Listed below are 6 films that contain oxygen with their band gap and ionisation energy, as calculated with HSE06 in Quantum ESPRESSO. Structural relaxation had been carried out earlier with a different method, PBEsol.

```json
[
  {"crystal": "KClO3(010)", "crystal structure": "–", "film": "11 Å, O at the surface", "band gap (eV)": 6.89, "ionisation energy (eV)": 7.84},
  {"crystal": "ZrO2(010)", "crystal structure": "Pnma", "film": "4.0 Å", "band gap (eV)": 6.14, "ionisation energy (eV)": 8.43},
  {"crystal": "K2SCl2O5(010)", "crystal structure": "–", "film": "11 Å, S at the surface", "band gap (eV)": 4.71, "ionisation energy (eV)": 7.06},
  {"crystal": "KIO3(010)", "crystal structure": "P2_1/m", "film": "9.6 Å", "band gap (eV)": 4.58, "ionisation energy (eV)": 7.23},
  {"crystal": "Hf2Ti3O10(001)", "crystal structure": "–", "film": "7 Å, Hf at the surface", "band gap (eV)": 3.67, "ionisation energy (eV)": 5.50},
  {"crystal": "TiO2(001)", "crystal structure": "–", "film": "7 Å, O at the surface", "band gap (eV)": 2.95, "ionisation energy (eV)": 7.16}
]
```

The ionisation energy ranged from 5.50 eV for Hf2Ti3O10(001) to 8.43 eV for ZrO2(010). The crystals with the higher ionisation energy generally also had the larger band gap. Not every crystal followed this tendency. ZrO2(010), with an ionisation energy of 8.43 eV, had a higher ionisation energy than KClO3(010) (7.84 eV), yet its band gap of 6.14 eV was smaller than the 6.89 eV of KClO3(010). For KIO3(010) the ionisation energy came to 7.23 eV and for TiO2(001) to 7.16 eV, almost the same, yet the band gap was 4.58 eV for KIO3(010) and 2.95 eV for TiO2(001).